Volume per atom and band gap of crystals that contain magnesium: calculated values

This exercise uses calculated data for 13 crystals that contain magnesium. The table gives volume per atom and band gap, obtained with PBE in VASP. The mean atomic mass is not a calculated result. It follows directly from the chemical formula.

```
crystal            mean atomic mass (u)  volume per atom (Å³)  band gap (eV)
MgCu2O3 (Imm2)                     33.2                  11.9          0.000
LaMgHg2 (Heusler)                 141.1                  25.8          0.000
Mg2HgAsP (P3m1)                    71.0                  21.4          0.000
Mg2CdO3 (P3m1)                     34.8                  13.7          1.030
Mg6FeNiO8 (Fm-3m)                  24.3                   9.6          0.000
MgZnGe4O10 (Amm2)                  33.8                  11.1          1.621
MgAg3C (Pm-3m)                     72.0                  16.5          0.000
MgCd2O3 (Cm)                       49.5                  15.3          0.603
Mg3ZnO4 (P-6m2)                    25.3                  11.5          2.325
Ca3MgO4 (Pm-3m)                    26.1                  13.2          3.276
Mg6Te5Se (P3m1)                    71.9                  33.1          2.009
MgSnSeS (Pmm2)                     63.5                  24.5          0.000
EuMg (CsCl type)                   88.1                  32.0          0.000
```

Compare any two crystals in the table. In most cases, the one with the larger volume per atom also has the higher mean atomic mass. Ca3MgO4 and MgZnGe4O10 run against this tendency. Although Ca3MgO4 has the larger volume per atom (13.2 Å³, compared with 11.1 Å³ for MgZnGe4O10), its mean atomic mass of 26.1 u is lower than the 33.8 u of MgZnGe4O10. The largest volume per atom in the table belongs to Mg6Te5Se, at 33.1 Å³. The smallest belongs to Mg6FeNiO8, at 9.6 Å³. We now average the volume per atom over two groups. For the 7 crystals that contain oxygen, the mean is 12.3 Å³. For all others it is 25.6 Å³. Keep in mind that PBE tends to give band gaps below the measured values. With PBE, calculated volumes are usually slightly too large. This makes the densities slightly too low.